A look at densities of states near the Fermi level in crystals that contain silicon

For 7 crystals that contain silicon, the densities of states near the Fermi level listed here come from calculations with revPBE, carried out in FLEUR. The crystal structures used here had previously been brought to equilibrium with PBE. The mean atomic mass shown alongside follows from the formula alone and is not a calculated result.

| crystal | DOS within 0.2 eV of the Fermi level (states/eV per atom) | mean atomic mass (u) |
|---|---|---|
| BaSi2 (I4_1/amd) | 0.328 | 64.50 |
| SrSi2 (I4_1/amd) | 0.294 | 47.93 |
| SiC (rock salt) | 0.144 | 20.05 |
| Ti3VSi2Ge2 (Pmmm) | 0.674 | 49.50 |
| LaSi2 (I4_1/amd) | 0.501 | 65.03 |
| CaSi2 (I4_1/amd) | 0.272 | 32.08 |
| ZrSi (Cmmm) | 0.472 | 59.65 |

At one end of the range stands Ti3VSi2Ge2, whose density of states near the Fermi level of 0.674 states/eV per atom is the highest here. At the other end is SiC, with 0.144 states/eV per atom. There is a general trend linking the two properties. Crystals whose density of states near the Fermi level is higher mostly have a mean atomic mass that is higher too. The trend does not always hold. Ti3VSi2Ge2 has a higher density of states near the Fermi level than BaSi2 (0.674 states/eV per atom against 0.328 states/eV per atom), yet its mean atomic mass is lower: 49.50 u compared with 64.50 u. Going down the group for one element while the rest stays fixed pushes the density of states near the Fermi level upwards without interruption: CaSi2 0.272 states/eV per atom, SrSi2 0.294 states/eV per atom, BaSi2 0.328 states/eV per atom.